## Crystals of three elements: formation energy, mean nearest-neighbour distance, band gap and density

Listed are 11 crystals of three elements with their formation energy, mean nearest-neighbour distance, band gap and density, as calculated with LAK in VASP.

```json
[
  {"crystal": "CsSrF3", "structure": "R-3c", "formation energy (eV/atom)": -3.76, "mean nearest-neighbour distance (Å)": 2.530, "band gap (eV)": 7.0, "density (g/cm³)": 4.287},
  {"crystal": "Ta3CN2", "structure": "R32", "formation energy (eV/atom)": -0.93, "mean nearest-neighbour distance (Å)": 2.256, "band gap (eV)": 0.0, "density (g/cm³)": 14.303},
  {"crystal": "WSiC2", "structure": "P3m1", "formation energy (eV/atom)": 0.19, "mean nearest-neighbour distance (Å)": 1.948, "band gap (eV)": 0.0, "density (g/cm³)": 8.361},
  {"crystal": "K4ICl3", "structure": "Pm-3m", "formation energy (eV/atom)": -2.13, "mean nearest-neighbour distance (Å)": 3.250, "band gap (eV)": 5.1, "density (g/cm³)": 2.357},
  {"crystal": "Al3AsN2", "structure": "P3m1", "formation energy (eV/atom)": -0.78, "mean nearest-neighbour distance (Å)": 1.985, "band gap (eV)": 0.0, "density (g/cm³)": 3.634},
  {"crystal": "K2CdH4", "structure": "I4/mmm", "formation energy (eV/atom)": -0.22, "mean nearest-neighbour distance (Å)": 2.279, "band gap (eV)": 1.9, "density (g/cm³)": 2.752},
  {"crystal": "InBP2", "structure": "R3m", "formation energy (eV/atom)": 0.07, "mean nearest-neighbour distance (Å)": 2.145, "band gap (eV)": 0.6, "density (g/cm³)": 4.119},
  {"crystal": "Ti2SiGe", "structure": "C2/m", "formation energy (eV/atom)": -0.40, "mean nearest-neighbour distance (Å)": 2.629, "band gap (eV)": 0.0, "density (g/cm³)": 5.246},
  {"crystal": "Li2AuSn", "structure": "F-43m", "formation energy (eV/atom)": -0.46, "mean nearest-neighbour distance (Å)": 2.846, "band gap (eV)": 0.0, "density (g/cm³)": 7.711},
  {"crystal": "B3BiO6", "structure": "C2", "formation energy (eV/atom)": -2.35, "mean nearest-neighbour distance (Å)": 1.451, "band gap (eV)": 4.3, "density (g/cm³)": 4.905},
  {"crystal": "Al2InF9", "structure": "P-3m1", "formation energy (eV/atom)": -3.59, "mean nearest-neighbour distance (Å)": 1.825, "band gap (eV)": 6.4, "density (g/cm³)": 3.469}
]
```

Band gap and formation energy tend to move in opposite directions, a larger band gap mostly going with a lower formation energy. K2CdH4 departs from this: its band gap is larger than that of Ta3CN2 (1.9 eV against 0.0 eV), yet its formation energy is higher (−0.22 eV/atom against −0.93 eV/atom). The comparison of InBP2 with Al3AsN2 also runs counter to the tendency. The band gap of InBP2 is larger (0.6 eV against 0.0 eV), while its formation energy (0.07 eV/atom) is higher than that of Al3AsN2 (−0.78 eV/atom). The highest formation energy, 0.19 eV/atom, belongs to WSiC2, the lowest, −3.76 eV/atom, to CsSrF3.